Calculated electron affinity and band gap of films that contain nitrogen

For 12 films that contain nitrogen, the electron affinity and band gap were calculated with PW91 in SIESTA and are given in the table. The geometries come from a prior relaxation with PBEsol.

| crystal | crystal structure | film | electron affinity (eV) | band gap (eV) |
|---|---|---|---|---|
| Ge3N4(0001) | P6_3/m | 6.2 Å | 4.96 | 1.135 |
| MgGeN2(100) | Pna2_1 | 8.3 Å | 3.26 | 1.379 |
| B2PN(11-20) | R3m | 7.2 Å | 4.75 | 0.194 |
| CdGeN2(11-20) | P3m1 | 4.9 Å | 4.95 | 0.272 |
| AlIn2N3(100) | Cmc2_1 | 5.1 Å | 4.24 | 0.444 |
| TiSiN2O(010) | Cc | 5.8 Å | 3.17 | 1.923 |
| BN(10-10) | wurtzite | 4.4 Å | 1.26 | 4.600 |
| Sc3Ga2N5(100) | C2/m | 13.5 Å | 3.22 | 0.836 |
| Y2ScGaN4(010) | Cm | 6.5 Å | 1.54 | 1.399 |
| ScN(001) | rock salt | 4.5 Å | 2.62 | 0.457 |
| GaInN2(010) | Pmc2_1 | 11.7 Å | 4.39 | 0.618 |
| AlBN2(11-20) | R3m | 5.7 Å | 2.63 | 2.708 |

On the whole, as electron affinity rises, band gap falls, with some departures. Ge3N4(0001) and AlIn2N3(100) do not fit. The electron affinity is larger for Ge3N4(0001) (4.96 eV against 4.24 eV), while the band gap of Ge3N4(0001) is larger (1.135 eV against 0.444 eV). Likewise, MgGeN2(100) and ScN(001) do not follow the trend. Of the two, MgGeN2(100) has the larger electron affinity (3.26 eV against 2.62 eV), while its band gap, 1.379 eV, is larger than the 0.457 eV of ScN(001). Nearly equal electron affinity does not mean nearly equal band gap. For ScN(001) and AlBN2(11-20) the electron affinity is 2.62 eV and 2.63 eV, the band gap 0.457 eV and 2.708 eV.